This table lists the mean nearest-neighbour distance and formation energy of 11 crystals of space group P4/mmm that contain germanium, as calculated with r2SCAN in the unnamed code. Mean atomic masses in the table follow from the formulas and are not results of the calculations.

```
crystal    mean atomic mass (u)  mean nearest-neighbour distance (Å)  formation energy (eV/atom)
SrCaGe2O6                  36.9                                 2.04                       -2.43
Ti3GeO8                    28.7                                 2.07                       -2.54
BaSrGe2O6                  46.6                                 2.08                       -2.37
HfTiGe2O6                  46.8                                 2.10                       -2.14
ZrGeO4                     38.0                                 2.12                       -2.25
Zr3GeO8                    39.5                                 2.17                       -2.97
Pt5Si3Ge2                 120.5                                 2.60                       -0.13
WMoGe4                     95.1                                 2.67                        0.01
Al2Pd9Ge                   90.4                                 2.74                       -0.52
Al2Pt9Ge                  156.9                                 2.74                       -0.57
CdGeSe2                    85.7                                 2.82                       -0.40
```

Of all entries, WMoGe4 has the highest formation energy, at 0.01 eV/atom, and Zr3GeO8 the lowest, at -2.97 eV/atom. In most cases, the crystals whose mean atomic mass is higher also have a higher formation energy. Against the tendency, Zr3GeO8 has a higher mean atomic mass than SrCaGe2O6 (39.5 u against 36.9 u) and still a formation energy that is lower, -2.97 eV/atom against -2.43 eV/atom. Averaged over the 6 crystals that contain oxygen, the formation energy is -2.45 eV/atom. For the rest it is -0.32 eV/atom.